The table lists the band gaps of 10 crystals that contain aluminium, calculated with PW91 in PySCF. Structure relaxation was done separately, with PBEsol, before these calculations. No calculation is involved in the mean atomic mass. It is fixed by the formula.

```json
[
  {"crystal": "AlGa3In2Sb6", "structure": "P31m", "band gap (eV)": 0.0, "mean atomic mass (u)": 100},
  {"crystal": "Nb6AlIr", "structure": "Pm-3", "band gap (eV)": 0.0, "mean atomic mass (u)": 97},
  {"crystal": "GaAlSb2", "structure": "P-4m2", "band gap (eV)": 0.7, "mean atomic mass (u)": 85},
  {"crystal": "GaAlAs2", "structure": "P-4m2", "band gap (eV)": 1.1, "mean atomic mass (u)": 62},
  {"crystal": "AlBAs2", "structure": "P-4m2", "band gap (eV)": 0.7, "mean atomic mass (u)": 47},
  {"crystal": "LaAlO3", "structure": "cubic perovskite", "band gap (eV)": 3.4, "mean atomic mass (u)": 43},
  {"crystal": "GaAlP2", "structure": "P3m1", "band gap (eV)": 1.6, "mean atomic mass (u)": 40},
  {"crystal": "GaAlP2", "structure": "P-4m2", "band gap (eV)": 1.6, "mean atomic mass (u)": 40},
  {"crystal": "GaAlN2", "structure": "P-4m2", "band gap (eV)": 2.8, "mean atomic mass (u)": 31},
  {"crystal": "Al2S3", "structure": "Cc", "band gap (eV)": 2.8, "mean atomic mass (u)": 30}
]
```

Replacing one element by the next one down its group lowers the band gap each time: GaAlN2 2.8 eV, GaAlP2 (P-4m2) 1.6 eV, GaAlAs2 1.1 eV, GaAlSb2 0.7 eV. Crystals with a larger band gap tend to have a lower mean atomic mass. LaAlO3 and GaAlP2 (P3m1) do not follow this: LaAlO3 has the larger band gap (3.4 eV against 1.6 eV), but its mean atomic mass is higher (43 u against 40 u).